# Crystals of space group R3m compared by band gap and net spin moment per atom

Collected here are 8 crystals of space group R3m together with their band gap and net spin moment per atom, as calculated in VASP 6.6.1 with r2SCAN. The calculations use crystal structures that had already been relaxed with another method, PBEsol. Unlike the other columns, the mean atomic mass is not calculated but taken from the chemical formula.

```
crystal      mean atomic mass (u)  band gap (eV)  net moment per atom (μB)
NaGdSeS                     72.82           2.01                     1.750
CrCuS2                      44.92           0.51                     0.750
TiCrNi2Sb2                  76.79           0.00                     0.668
CoPdTeO                     77.24           0.00                     0.662
NbCrSiC                     46.25           0.00                     0.500
Al2CoNi                     42.90           0.00                     0.470
NaLiTa3MnO8                 53.98           0.64                     0.143
EuO                         83.98           0.33                     0.000
```

Sorting the crystals by net spin moment per atom leaves their band gap without any recognisable pattern.